**Calculated minimum direct gap, longitudinal speed of sound and elastic constant C12: crystals that contain calcium**

The table below collects the minimum direct gap, longitudinal speed of sound and elastic constant C12 for 6 crystals that contain calcium, computed with r2SCAN+rVV10 in the unnamed code. As for the mean atomic mass, that's read straight off the formula rather than computed.

| crystal | structure | minimum direct gap (eV) | longitudinal speed of sound (km/s) | mean atomic mass (u) | C12 (GPa) |
|---|---|---|---|---|---|
| Ca4Bi2O | I4/mmm | 1.444 | 4.25 | 84.9 | 25.44 |
| Ca4Sb2O | I4/mmm | 1.508 | 5.19 | 60.0 | 26.27 |
| Ca4As2O | I4/mmm | 1.785 | 6.05 | 46.6 | 22.75 |
| Ca4P2O | I4/mmm | 1.820 | 7.14 | 34.0 | 21.84 |
| CaHfAl2O6 | P4/mmm | 3.376 | 8.19 | 36.9 | 133.65 |
| CaBe3O4 | I-42m | 5.742 | 8.83 | 16.4 | 127.17 |

Of all the crystals here, CaBe3O4 gives the highest longitudinal speed of sound, 8.83 km/s, and Ca4Bi2O the lowest longitudinal speed of sound, 4.25 km/s. Every crystal sits in the same position whether we order the table by longitudinal speed of sound or by minimum direct gap. Here is a group trend. Moving one element down its column of the periodic table, the longitudinal speed of sound drops each time: Ca4P2O 7.14 km/s, Ca4As2O 6.05 km/s, Ca4Sb2O 5.19 km/s, Ca4Bi2O 4.25 km/s.